Calculated values of lattice parameter a, transverse speed of sound and Young's modulus follow for 8 crystals of the Cu3Au type. Method: PW91. Program: SIESTA 5.4.2.

```
crystal  a (Å)  transverse speed of sound (km/s)  Young's modulus (GPa)
NiCu3     3.58                             2.393                 139.54
TaRu3     3.91                             3.106                 339.00
TaCo3     3.63                             3.292                 343.14
Cu3Pt     3.73                             2.012                 136.21
LiPt3     3.88                             2.168                 207.68
Ni3Si     3.51                             3.806                 294.10
YIn3      4.65                             1.822                  62.11
AgPt3     4.00                             1.787                 156.58
```

- The lattice parameter a of YIn3 is the largest in the set (4.65 Å). The lattice parameter a of Ni3Si is the smallest (3.51 Å).
- The trend is negative. Crystals whose transverse speed of sound is higher usually show a smaller lattice parameter a.
- The trend fails for TaRu3 and Cu3Pt. Of the two, TaRu3 has the higher transverse speed of sound, at 3.106 km/s against 2.012 km/s. Yet its lattice parameter a of 3.91 Å is larger than the 3.73 Å of Cu3Pt.